# Worked example with films with (0001) faces: mean nearest-neighbour distance and work function

The table below lists the mean nearest-neighbour distance and work function of 11 films with (0001) faces, all calculated with r2SCAN in VASP 6.6.1.

| crystal | crystal structure | film | mean nearest-neighbour distance (Å) | work function (eV) |
|---|---|---|---|---|
| Zr3C2(0001) | R-3c | 8.0 Å | 2.257 | 4.6 |
| Ni3Sn(0001) | P6_3/mmc | 4.2 Å | 2.473 | 4.7 |
| Ru(0001) | hcp | 6.4 Å | 2.579 | 5.0 |
| NbSi2(0001) | P6_222 | 6.6 Å | 2.582 | 4.1 |
| WSn2(0001) | P6_222 | 7.5 Å | 2.792 | 4.2 |
| Ti(0001) | hcp | 7.0 Å | 2.792 | 4.5 |
| Ti3Pb(0001) | P6_3/mmc | 7.1 Å | 2.887 | 4.2 |
| Ag(0001) | hcp | 11.8 Å | 2.900 | 4.4 |
| Sb(0001) | R-3m | 7.4 Å | 2.930 | 4.3 |
| Zr(0001) | P6/mmm | 8.3 Å | 2.983 | 3.3 |
| BaPb3(0001) | R-3m | 22.6 Å | 3.374 | 3.1 |

A quick scan shows that the work function ranges from 3.1 eV for BaPb3(0001) up to 5.0 eV for Ru(0001). Next, compare mean nearest-neighbour distance and work function. In this table, a larger mean nearest-neighbour distance usually goes along with a smaller work function. Looking closely, Ag(0001) and NbSi2(0001) do not fit the pattern. The mean nearest-neighbour distance is 2.900 Å for Ag(0001) and 2.582 Å for NbSi2(0001), while the work function is 4.4 eV for Ag(0001) and 4.1 eV for NbSi2(0001), so the work function of Ag(0001) is larger.